Table entries give the formation energy, mean nearest-neighbour distance and c-axis lattice thermal conductivity at 300 K for 10 crystals of three elements. These values come from PET-MAD-S 1.6+D3(BJ) calculations carried out in UPET. Mean atomic masses are taken from the formula of each crystal.

| crystal | formation energy (eV/atom) | mean nearest-neighbour distance (Å) | mean atomic mass (u) | c-axis lattice thermal conductivity at 300 K (W/(m K)) |
|---|---|---|---|---|
| MoSeS (P-6m2) | -0.90 | 2.46 | 69 | 1 |
| Cd3Te2S (I-4m2) | -0.62 | 2.69 | 104 | 3 |
| BiTeI (P3m1) | -0.55 | 3.12 | 154 | 1 |
| Ga3In2N5 (I-4m2) | -0.45 | 2.00 | 51 | 48 |
| Ga3In2P5 (I-4m2) | -0.43 | 2.40 | 59 | 29 |
| In2SbAs (P-4m2) | -0.26 | 2.69 | 107 | 12 |
| Ga3In2Sb5 (I-4m2) | -0.19 | 2.69 | 105 | 9 |
| GeSiC2 (P-4m2) | -0.01 | 1.91 | 31 | 204 |
| GeSnC2 (P-4m2) | 0.58 | 2.04 | 54 | 93 |
| GePbC2 (P-4m2) | 1.01 | 2.08 | 76 | 56 |

Averaged over the 3 crystals that contain germanium, the c-axis lattice thermal conductivity at 300 K is 118 W/(m K). The remaining crystals average 15 W/(m K). A higher c-axis lattice thermal conductivity at 300 K usually goes together with a smaller mean nearest-neighbour distance in this table. In2SbAs and MoSeS run against this tendency. In2SbAs has the higher c-axis lattice thermal conductivity at 300 K (12 W/(m K) against 1 W/(m K)), yet its mean nearest-neighbour distance is larger (2.69 Å against 2.46 Å).